### Calculated electron affinity, band gap and ionisation energy of films with (100) faces

For 9 films with (100) faces, the table gives the electron affinity, band gap and ionisation energy, as calculated with LDA in GPAW. Structures: relaxed with PBE before these calculations.

```
crystal	crystal structure	film	electron affinity (eV)	band gap (eV)	ionisation energy (eV)
ZnO(100)	P4_2/mnm	11.2 Å	5.2	0.968	6.175
LiP5(100)	Pna2_1	5.2 Å	4.1	0.615	4.753
KAlF4(100)	I-4m2	11.0 Å	3.2	5.892	9.141
Al5P4N(100)	Imm2	7.5 Å	4.4	1.421	5.816
SnPbSe2(100)	P4/nmm	4.3 Å	3.8	1.210	4.994
Al3As2N(100)	I-4m2	9.4 Å	4.5	0.405	4.895
Al2O3(100)	C2/m	11.6 Å	3.0	4.266	7.277
SiO2(100)	P4_12_12	10.2 Å	5.1	2.219	7.369
BeO(100)	P4_2/mnm	7.0 Å	0.4	6.584	6.973
```

The band gap tends to be larger where the ionisation energy is higher. SiO2(100) and BeO(100) go against this. SiO2(100) has the higher ionisation energy (7.369 eV against 6.973 eV), yet its band gap is smaller: 2.219 eV against 6.584 eV.